Crystals with the wurtzite structure: band gaps

We ran PBEsol calculations in FLEUR for 6 crystals with the wurtzite structure. The table shows the resulting band gaps. The mean atomic mass was not computed. It is taken from each formula.

| crystal | mean atomic mass (u) | band gap (eV) |
|---|---|---|
| LiBr | 43.42 | 4.8 |
| SiGe | 50.36 | 0.4 |
| PtSi | 111.58 | 0.0 |
| ZnSe | 72.18 | 1.3 |
| SiC | 20.05 | 2.1 |
| WAs | 129.38 | 0.0 |

Crystals with a larger band gap mostly have a lower mean atomic mass. LiBr and SiC break the trend. With 4.8 eV, the band gap of LiBr is larger than the 2.1 eV of SiC. The mean atomic mass of LiBr is higher, though: 43.42 u against 20.05 u.